Point defects in crystals that contain nickel compared by change in volume per atom and density of states near the Fermi level

The change in volume per atom and density of states near the Fermi level listed here for 7 point defects in crystals that contain nickel are calculated values (PBEsol, VASP 6.6.1).

```
crystal  crystal structure                      defect  change in volume (%)  DOS within 0.4 eV of the Fermi level (states/eV per atom)
NiSi                 P2_13                    6.25% Bi                  6.48                                                       0.35
Ni2Si                 Pnma                    6.25% Au                  3.34                                                       0.42
NiSbS                P2_13                      25% Pb                  1.06                                                       0.46
Li2InNi              F-43m                    12.5% Co                 -0.16                                                       0.49
CaMgNi4              F-43m  In-doped, cell of 24 atoms                  0.40                                                       0.89
FeNiPt                P3m1                    11.1% Cu                 -1.38                                                       0.99
FeNi6Pt             P4/mmm  Co-doped, cell of 32 atoms                 -1.31                                                       1.19
```

Sorting by change in volume per atom roughly reverses the order by density of states near the Fermi level, with lower densities of states near the Fermi level mostly among crystals of larger change in volume per atom. Not every pair fits. Although the change in volume per atom of In-doped CaMgNi4 is larger than that of Li2InNi with 12.5% Co (0.40 %, -0.16 %), its density of states near the Fermi level, 0.89 states/eV per atom, is higher than the 0.49 states/eV per atom of Li2InNi with 12.5% Co. The change in volume per atom ranges from -1.38 % for FeNiPt with 11.1% Cu to 6.48 % for NiSi with 6.25% Bi.